### Table of computed lattice parameter a, Debye temperature and longitudinal speed of sound for crystals of space group Cmmm that contain oxygen

We report the lattice parameter a, Debye temperature and longitudinal speed of sound of 9 crystals of space group Cmmm that contain oxygen. Every value results from a calculation with PET-MAD-S 1.6 in UPET 0.3.1.

| crystal | a (Å) | elastic Debye temperature (K) | longitudinal speed of sound (km/s) |
|---|---|---|---|
| SiGeO4 | 6.047 | 937 | 9.75 |
| VInS2O2 | 6.417 | 418 | 6.28 |
| HfGeO4 | 6.479 | 597 | 7.14 |
| TiWO4 | 6.654 | 518 | 6.89 |
| InSbS2O2 | 6.686 | 355 | 5.19 |
| WMoS2O2 | 6.691 | 496 | 6.83 |
| BiVO4 | 6.933 | 437 | 5.90 |
| CrW2O9 | 7.354 | 614 | 7.62 |
| W3S7O2 | 9.016 | 407 | 6.23 |

With 937 K, SiGeO4 reaches the highest Debye temperature of the set. InSbS2O2 marks the other end with 355 K. A higher Debye temperature mostly goes with a higher longitudinal speed of sound in this set. One exception is BiVO4: its Debye temperature is higher than that of VInS2O2 (437 K against 418 K), yet its longitudinal speed of sound is lower (5.90 km/s against 6.28 km/s). The 4 crystals that contain sulfur have a mean Debye temperature of 419 K, and the remaining ones a mean Debye temperature of 621 K.

These results say nothing about whether all the crystals can be made, and several of them are so far only hypothetical.